# The maximum zone-centre phonon frequency without LO shift, elastic constant C11 and Poisson's ratio of crystals that contain indium

For 14 crystals that contain indium, we calculated the maximum zone-centre phonon frequency without LO shift, elastic constant C11 and Poisson's ratio with PBEsol, using GPAW 26.7.0. The results are collected in the table below.

```
crystal	structure	max. phonon at Γ, no LO shift (cm⁻¹)	C11 (GPa)	Poisson's ratio
InFe3C	Pm-3m	607.6	420.8	0.29
AlIn2AsN2	I-4m2	551.0	167.1	0.38
ScInN2	P4/mmm	511.3	379.1	0.24
LiInSe2	P-4m2	355.9	70.7	0.33
AlInAs2	P-4m2	346.6	115.3	0.28
LiGaInPt	F-43m	329.6	123.4	0.38
LiIn2Pt	Heusler	314.4	120.0	0.34
In3SbP2	I-4m2	302.5	99.5	0.30
In3As2P	I-4m2	298.5	104.0	0.30
Al2InBi3	P3m1	284.0	69.0	0.30
In2SbP	P-4m2	280.0	93.4	0.30
InCd2AuSe4	I-42m	204.3	68.4	0.39
In3AgSb2Te2	P-4m2	179.4	71.9	0.33
InAgAu	half-Heusler	142.6	90.5	0.49
```

Broadly, where the maximum zone-centre phonon frequency without LO shift is higher, the elastic constant C11 is higher too. LiInSe2 and In3As2P run against this pattern. LiInSe2 has the higher maximum zone-centre phonon frequency without LO shift (355.9 cm⁻¹ vs. 298.5 cm⁻¹), and still its elastic constant C11, 70.7 GPa, is lower than the 104.0 GPa found for In3As2P. Of all the entries, InFe3C reaches the highest maximum zone-centre phonon frequency without LO shift (607.6 cm⁻¹), while InAgAu has the lowest maximum zone-centre phonon frequency without LO shift (142.6 cm⁻¹).